## Density and volume per atom across crystals that contain titanium

For 21 crystals that contain titanium, the density and volume per atom given below were calculated at the PBEsol level using VASP 6.6.1.

```
crystal             density (g/cm³)  volume per atom (Å³)
Hf3TiNb2N6 (P-3m1)             11.0                10.741
Hf3Ti2Nb2C7 (Imm2)              9.5                11.211
TiMo3N4 (P2/m)                  8.4                 9.693
TiFe2C (Heusler)                7.6                 9.433
ZrTiMoN3 (I4mm)                 7.4                10.416
HfTi2WO8 (Pm)                   7.3                11.105
Pr2TiNiO6 (Fm-3m)               7.1                11.263
Ti3V5Cr16 (P-43m)               6.8                12.430
TiCu (Cmcm)                     6.7                13.792
TiCrAsC (R3m)                   6.4                12.027
TiAlCu2 (P4mm)                  6.2                13.428
KTiBiO4 (P4/nmm)                6.2                13.801
Ti3SnC2 (P6_3/mmc)              6.1                12.973
HfTi2NbO8 (Pmmm)                6.1                11.243
TiNi2PdSi4 (Pm)                 6.0                13.208
KBaTiNbO6 (F-43m)               5.4                12.600
ZrTi3Si4 (P2_1/m)               4.7                15.260
Ba2TiNbS6 (P-3m1)               4.5                22.380
TiVO4 (Pc)                      4.5                10.057
TiAl10W (P312)                  4.5                15.538
Ti3SiGe4 (P3m1)                 4.1                23.681
```

Of all entries, the density is highest for Hf3TiNb2N6, at 11.0 g/cm³, and lowest for Ti3SiGe4, at 4.1 g/cm³. Crystals with a higher density tend to have a smaller volume per atom. TiCu and TiVO4 run against this tendency. The density of TiCu is higher (6.7 g/cm³ against 4.5 g/cm³), yet its volume per atom is larger (13.792 Å³ against 10.057 Å³). The atoms of TiCu are heavier on average than those of TiVO4, at 55.7 u against 27.1 u. This accounts for the greater density of TiCu, even though each of its atoms occupies more volume. Averaged over the 3 crystals that contain nitrogen, the density is 8.9 g/cm³. For the remaining crystals the mean is 6.1 g/cm³.